**Films with (100) faces: work function and density of states near the Fermi level**

The table lists the work function and density of states near the Fermi level of 11 films with (100) faces. All values were calculated with SCAN in GPAW 26.7.0. Before these calculations, all structures had been relaxed with PBEsol.

| crystal | crystal structure | film | work function (eV) | DOS within 0.2 eV of the Fermi level (states/eV per atom) |
|---|---|---|---|---|
| HfNi2Pt2W(100) | – | 8 Å, Pt at the surface | 5.24 | 0.750 |
| HfNi4W(100) | – | 8 Å, Ni at the surface | 5.02 | 0.796 |
| PdPtSiGe(100) | Pmn2_1 | 5.4 Å | 4.79 | 0.460 |
| HfCo2Si2(100) | I4/mmm | 5.5 Å | 4.65 | 0.901 |
| Si2GeC(100) | P-4m2 | 12.2 Å | 4.43 | 0.125 |
| TiGaSb(100) | Fdd2 | 6.6 Å | 4.20 | 0.719 |
| TiSi2(100) | Fddd | 6.0 Å | 4.01 | 0.617 |
| Ti3VSi2(100) | – | 10 Å, V at the surface | 3.96 | 0.948 |
| Ti2SiGe(100) | C2/m | 8.7 Å | 3.75 | 0.649 |
| TiSi(100) | – | 10 Å, Si at the surface | 2.95 | 0.498 |
| BaSi(100) | Cmcm | 9.9 Å | 2.79 | 0.693 |

The density of states near the Fermi level of Ti3VSi2(100) is the highest in this set, at 0.948 states/eV per atom. At the other end, Si2GeC(100) has a density of states near the Fermi level of 0.125 states/eV per atom. The data give no sign of a systematic connection between work function and density of states near the Fermi level. Splitting the table helps here. The 3 crystals that contain germanium average 0.411 states/eV per atom in density of states near the Fermi level, and the rest average 0.740 states/eV per atom. Compare TiSi2(100) and Ti3VSi2(100). Their work functions are 4.01 eV and 3.96 eV, nearly equal. Their densities of states near the Fermi level are 0.617 states/eV per atom and 0.948 states/eV per atom, clearly different.